# A survey of films with (001) faces by calculated electron affinity, ionisation energy and minimum direct gap

Listed below are 9 films with (001) faces, each with its electron affinity, ionisation energy and minimum direct gap as calculated with r2SCAN in VASP. Before these calculations, the structures were relaxed with another method, PBEsol.

```
crystal       crystal structure                   film  electron affinity (eV)  ionisation energy (eV)  minimum direct gap (eV)
KCl(001)              rock salt                  6.2 Å                   0.759                     6.6                     5.79
MgF2(001)                rutile                 13.7 Å                   1.308                     8.3                     6.96
SrS(001)              rock salt                  9.0 Å                   1.776                     4.7                     2.94
CaSe(001)             rock salt                  8.8 Å                   2.306                     5.0                     2.66
SnPb2S3(001)               Immm                 12.4 Å                   3.150                     3.9                     0.86
CO2(001)               P4_12_12                  7.0 Å                   3.564                     9.6                     6.16
CdSb(001)                  Pbca                 17.1 Å                   3.900                     4.6                     0.83
TaNO(001)                  C2/m                  6.4 Å                   3.937                     6.2                     2.37
SiO2(001)                     –  9 Å, O at the surface                   4.178                     8.4                     4.26
```

Where the minimum direct gap is larger, the ionisation energy is usually higher too. Against this tendency, SrS(001) has a larger minimum direct gap than TaNO(001) (2.94 eV against 2.37 eV) but a lower ionisation energy (4.7 eV against 6.2 eV).